Below are 7 films that contain calcium with their ionisation energy and band gap. I computed every value in SIESTA at the LDA level. I took the crystal structures as relaxed with r2SCAN and did not relax them again.

| crystal | crystal structure | film | ionisation energy (eV) | band gap (eV) |
|---|---|---|---|---|
| CaBrCl(110) | P2/m | 3.5 Å | 6.4 | 4.2 |
| CaLi2SiO4(100) | I-42m | 7.6 Å | 7.1 | 3.5 |
| CaC2(010) | C2/c | 4.1 Å | 5.9 | 3.2 |
| CaCd2C3N6(010) | C2/m | 5.3 Å | 5.5 | 2.4 |
| Sr2Ca2BiSbO(100) | I4mm | 4.8 Å | 2.8 | 1.1 |
| Ca4Bi2O(100) | I4/mmm | 4.7 Å | 3.1 | 1.1 |
| Ca2Ge(010) | Pnma | 9.6 Å | 2.4 | 0.3 |

As a rule, the band gap is larger where the ionisation energy is higher, though not in every case. CaLi2SiO4(100) has a higher ionisation energy than CaBrCl(110) (7.1 eV against 6.4 eV), yet its band gap is smaller (3.5 eV against 4.2 eV).